### Point defects in crystals that contain lithium, maximum shift of a host atom, maximum gap near the Fermi level and defect formation energy

The table gives maximum shift of a host atom, maximum gap near the Fermi level and defect formation energy for 16 point defects in crystals that contain lithium, calculated with PBEsol in VASP.

| crystal | crystal structure | defect | max. shift of a host atom (Å) | max. gap near the Fermi level (eV) | defect formation energy (eV) |
|---|---|---|---|---|---|
| LiMnRhO4 | Imma | Mn-on-Rh antisite, cell of 28 atoms | 0.12 | 0.41 | -2.3 |
| LiMnO2 | Fddd | Li vacancy, cell of 31 atoms | 0.36 | 0.50 | 2.4 |
| Li3Sb | P6_3/mmc | Li vacancy (11-fold site), +2.4% biaxial strain in the (0001) plane, cell of 23 atoms | 0.26 | 0.70 | 0.9 |
| LiCoO2 | R-3m | O vacancy, cell of 27 atoms | 0.10 | 0.81 | 3.4 |
| Li2MnF6 | P4_2/mnm | F vacancy (site 2 of 2), cell of 35 atoms | 0.30 | 0.84 | 3.0 |
| LiInTe2 | I-42d | Li interstitial, cell of 33 atoms | 0.36 | 1.13 | -0.3 |
| CaLiN | Pnma | Ca-on-Li antisite, cell of 24 atoms | 0.21 | 1.42 | 1.8 |
| Li8TiO6 | P6_3cm | O vacancy (next to 6 Li and 1 Ti), cell of 29 atoms | 0.14 | 1.87 | 6.3 |
| LiO | P-62m | Li vacancy (site 1 of 2), cell of 35 atoms | 0.16 | 2.05 | 3.3 |
| LiTaO3 | R-3 | Ta interstitial, cell of 41 atoms | 2.00 | 2.30 | 3.5 |
| Li3BrO | Pm-3m | O vacancy, cell of 39 atoms | 0.09 | 2.64 | 6.5 |
| Li7SbO6 | R3 | Li interstitial, cell of 29 atoms | 1.98 | 2.82 | -0.2 |
| Li2TiSiO5 | P4/nmm | Li-on-Ti antisite, cell of 36 atoms | 0.27 | 3.01 | 10.6 |
| NaLiTaNbO6 | R3 | Li-on-Na antisite, cell of 40 atoms | 0.13 | 3.20 | -0.3 |
| NaLiTa2O6 | R3 | Li-on-Na antisite, cell of 40 atoms | 0.13 | 3.31 | -0.3 |
| NaLiY2O4 | P2_1 | Li-on-Na antisite, cell of 32 atoms | 0.10 | 4.27 | -0.6 |

The defect formation energy is highest for the Li-on-Ti antisite in Li2TiSiO5 and lowest for the Mn-on-Rh antisite in LiMnRhO4. Knowing the defect formation energy of a crystal here says little about its maximum shift of a host atom. For the 3 crystals that contain sodium, the defect formation energy averages -0.4 eV. The remaining crystals average 3.0 eV.

Defect energies are for neutral defects, with atoms exchanged with the pure elements.